## Calculated density, volume per atom, band gap and formation energy of crystals that contain yttrium

Calculated values (PBE, VASP 6.6.1) of the density, volume per atom, band gap and formation energy are listed for 8 crystals that contain yttrium.

| crystal | structure | density (g/cm³) | volume per atom (Å³) | band gap (eV) | formation energy (eV/atom) |
|---|---|---|---|---|---|
| Y4AlPd4Bi | P4/m | 7.56 | 22.3 | 0.0 | -0.86 |
| Y2GaInSe6 | P-3m1 | 4.66 | 29.8 | 0.0 | -0.89 |
| Y4CdAs4S | R3m | 4.08 | 32.6 | 1.1 | -0.95 |
| Y2MgSe4 | spinel | 4.32 | 28.5 | 1.3 | -1.72 |
| Y2Sc3N5 | R-3m | 4.97 | 12.8 | 0.0 | -1.79 |
| LaY2Al3O9 | P-3m1 | 5.69 | 10.5 | 3.0 | -3.24 |
| LuYAl2O6 | R32 | 6.73 | 10.2 | 5.3 | -3.31 |
| LaYO3 | Cm | 5.93 | 15.4 | 3.4 | -3.48 |

The highest density belongs to Y4AlPd4Bi, at 7.56 g/cm³. The lowest belongs to Y4CdAs4S, at 4.08 g/cm³. Crystals with a larger volume per atom mostly have a lower density. Y4AlPd4Bi and LaY2Al3O9 go against this. Y4AlPd4Bi has the larger volume per atom (22.3 Å³ against 10.5 Å³), yet its density is higher: 7.56 g/cm³ against 5.69 g/cm³. Y4AlPd4Bi is denser than LaY2Al3O9 because its atoms are heavier on average (102 u against 36 u). This outweighs the larger volume per atom of Y4AlPd4Bi. Mean density: 6.66 g/cm³ for the 3 crystals that contain aluminium, 4.79 g/cm³ for the rest.